The table lists gap between filled and empty levels and maximum shift of a host atom for 10 point defects in crystals that contain yttrium. All values were calculated with r2SCAN in the unnamed code.

| crystal | crystal structure | defect | gap between filled and empty levels (eV) | max. shift of a host atom (Å) |
|---|---|---|---|---|
| YScInN3 | P3m1 | N vacancy (site 4 of 6), cell of 35 atoms | 0.00 | 0.13 |
| YPtBi | half-Heusler | Bi interstitial, cell of 25 atoms | 0.00 | 0.17 |
| LaYTa2O8 | C2 | La interstitial, cell of 25 atoms | 0.00 | 0.44 |
| YSc2InN4 | R3m | N vacancy (next to 3 Sc and 3 Y), cell of 31 atoms | 0.00 | 0.08 |
| Y4Bi3Sb | Pm-3m | Bi-on-Sb antisite, cell of 32 atoms | 0.00 | 0.03 |
| Y2Zr2O7 | Fd-3m | Zr vacancy, cell of 43 atoms | 0.14 | 0.24 |
| LaYAl2O6 | R32 | Al vacancy, cell of 39 atoms | 0.65 | 0.59 |
| YSc2In2N5 | C2/m | Sc-on-In antisite, cell of 30 atoms | 1.74 | 0.08 |
| YTaSi2O8 | I-4m2 | Si vacancy (site 1 of 2), cell of 35 atoms | 2.44 | 0.50 |
| YAlIn2O6 | R3 | In-on-Y antisite, cell of 40 atoms | 2.96 | 0.11 |

The largest maximum shift of a host atom belongs to the Al vacancy in LaYAl2O6, at 0.59 Å. The smallest belongs to the Bi-on-Sb antisite in Y4Bi3Sb, at 0.03 Å. In this set, the maximum shift of a host atom does not follow the gap between filled and empty levels in any clear way. The 5 crystals that contain oxygen have a mean maximum shift of a host atom of 0.38 Å. The others average 0.10 Å.